Net spin moment per atom and Fermi velocity of crystals of two elements

The table lists the net spin moment per atom and Fermi velocity of 9 crystals of two elements, calculated with WC in FLEUR. Structures come from an earlier relaxation with r2SCAN.

```
crystal   structure  net moment per atom (μB)  mean Fermi velocity (×10⁵ m/s)
NiAu           R-3m                       0.2                            2.86
MnCu3    Cu3Au type                       1.0                            3.38
MnAg3    Cu3Au type                       1.1                            5.76
MnAu3    Cu3Au type                       1.1                            6.01
CoNi      NiAs type                       1.2                            3.23
Co3Pt    Cu3Au type                       1.4                            3.23
FeNi         P4/mmm                       1.6                            4.43
Mn3Ge    Cu3Au type                       1.8                            1.36
MnIr           Cmmm                       1.8                            4.63
```

The data show no evident relation between the Fermi velocity and the net spin moment per atom.